The table below lists the band gap, density, volume per atom and formation energy of 12 crystals that contain strontium, as calculated with r2SCAN in the unnamed code.

\begin{tabular}{lrrrrr}
\hline
crystal & structure & band gap (eV) & density (g/cm³) & volume per atom (Å³) & formation energy (eV/atom) \\
\hline
SrSi & Cmcm & 0.00 & 3.47 & 27.69 & -0.55 \\
Sr3BiP & P-6m2 & 0.49 & 3.87 & 43.12 & -0.94 \\
Sr3Zr2SnO9 & Cmmm & 4.43 & 5.61 & 13.97 & -3.19 \\
SrGa2Ge2O8 & P-3 & 3.70 & 4.21 & 15.18 & -2.18 \\
SrAlGe & P-6m2 & 0.00 & 4.07 & 25.47 & -0.56 \\
Ba3SrNb2O9 & P-3m1 & 3.46 & 5.86 & 15.67 & -3.18 \\
Sr2NiCuP2 & P-6m2 & 0.00 & 4.91 & 20.25 & -0.95 \\
Sr2CdWO6 & Fm-3m & 3.41 & 6.77 & 13.92 & -2.57 \\
BaSrCu2Ge6 & Amm2 & 0.00 & 6.36 & 20.58 & -0.35 \\
Sr4AlSbO8 & C2/m & 3.49 & 5.46 & 13.62 & -2.86 \\
BaSrZr2O6 & R3m & 3.83 & 5.73 & 14.59 & -3.57 \\
SrCuPdGe2 & I-4m2 & 0.00 & 6.97 & 19.21 & -0.56 \\
\hline
\end{tabular}

The mean band gap is 3.72 eV for the 6 crystals that contain oxygen and 0.08 eV for the rest of the table. On the whole, the formation energy is lower where the band gap is larger, though the tendency is not without exceptions. The tendency has exceptions. One is SrGa2Ge2O8, which has a larger band gap than Ba3SrNb2O9 (3.70 eV against 3.46 eV) but a formation energy of −2.18 eV/atom, higher than the −3.18 eV/atom of Ba3SrNb2O9.